For 7 point defects in crystals that contain nitrogen, the maximum atomic spin moment and maximum shift of a host atom were calculated with r2SCAN+D3(BJ) using the unnamed code. The results are tabulated below.

```
crystal     crystal structure                                      defect  max. spin moment of an atom (μB)  max. shift of a host atom (Å)
Ga3AsN2                Cmc2_1  Ga vacancy (3-fold site), cell of 35 atoms                             0.348                           0.71
Al2GaInN4                 I-4                Ga vacancy, cell of 39 atoms                             0.474                           0.26
AgCNO                    Cmcm                 N vacancy, cell of 31 atoms                             0.143                           1.58
AlIn5N6                  P3m1  In vacancy (site 1 of 5), cell of 35 atoms                             0.674                           0.19
AlBN2                  Pmc2_1            H interstitial, cell of 65 atoms                             0.161                           0.70
SiGe3Sn2N8                R3m  Sn vacancy (6-fold site), cell of 27 atoms                             0.547                           0.09
KMgScN2                 P-4m2                Mg vacancy, cell of 39 atoms                             0.294                           0.27
```

A larger maximum atomic spin moment tended to go with a smaller maximum shift of a host atom in this table. Against this tendency, the maximum shift of a host atom of the Ga vacancy in Ga3AsN2 (0.71 Å) was larger than that of the H interstitial in AlBN2 (0.70 Å), even though the Ga vacancy in Ga3AsN2 had the larger maximum atomic spin moment (0.348 μB against 0.161 μB). The maximum shift of a host atom was largest for the N vacancy in AgCNO (1.58 Å) and smallest for the Sn vacancy in SiGe3Sn2N8 (0.09 Å).